**The maximum gap near the Fermi level and maximum shift of a host atom of point defects in crystals that contain mercury from calculation**

We calculated the maximum gap near the Fermi level and maximum shift of a host atom of 8 point defects in crystals that contain mercury with PBEsol in the unnamed plane-wave code and list the results below.

| crystal | crystal structure | defect | max. gap near the Fermi level (eV) | max. shift of a host atom (Å) |
|---|---|---|---|---|
| HgCdTe2 | Cm | Te vacancy (site 5 of 6), cell of 35 atoms | 0.34 | 2.389 |
| ZnCdHgTe3 | P3m1 | Hg-on-Te antisite (next to 3 Hg and 1 Zn), −2.4% biaxial strain in the (0001) plane, cell of 24 atoms | 0.41 | 1.502 |
| Cd5HgS6 | P3m1 | S vacancy (site 2 of 6), cell of 35 atoms | 0.83 | 0.684 |
| HgP4 | P2_1/c | Hg vacancy, cell of 39 atoms | 0.59 | 0.577 |
| AgHgAsS3 | Cc | Ag vacancy, cell of 35 atoms | 0.90 | 0.572 |
| Cd3Hg2S5 | R3m | S-on-Hg antisite (site 2 of 2), cell of 30 atoms | 0.51 | 0.523 |
| Zn3HgS4 | P-4m2 | Hg vacancy, +1.2% biaxial strain in the (001) plane, cell of 31 atoms | 1.35 | 0.181 |
| Zn3Hg2SeS4 | R3m | Se-on-S antisite (next to 1 Hg and 3 Zn), cell of 30 atoms | 0.30 | 0.118 |

The maximum gap near the Fermi level and the maximum shift of a host atom show no clear relation in this table.